Here are 7 films with (11-20) faces that contain silicon together with their band gap and surface energy relative to the bulk and H2. These values are calculated, not measured: the method is r2SCAN, and the program is VASP.

| crystal | crystal structure | film | band gap (eV) | surface energy against bulk and H2 (J/m²) |
|---|---|---|---|---|
| SiSn(11-20) | wurtzite | 8.5 Å, H-capped | 1.763 | 0.307 |
| SiGe3(11-20) | R3m | 9.9 Å, H-capped | 1.230 | 0.292 |
| SiGe(11-20) | wurtzite | 5.9 Å, H-capped | 2.466 | 0.237 |
| SiGeSn2(11-20) | P3m1 | 4.2 Å, H-capped | 2.534 | 0.185 |
| Si3Sn(11-20) | P3m1 | 10.0 Å, H-capped | 1.365 | 0.086 |
| Si(11-20) | R-3 | 11.7 Å, H-capped | 0.806 | 0.063 |
| SiC(11-20) | wurtzite | 9.2 Å, H-capped | 3.245 | 0.015 |

The band gap ranges from 0.806 eV for Si(11-20) up to 3.245 eV for SiC(11-20). The surface energy relative to the bulk and H2 and the band gap do not seem to follow each other here in any clear way.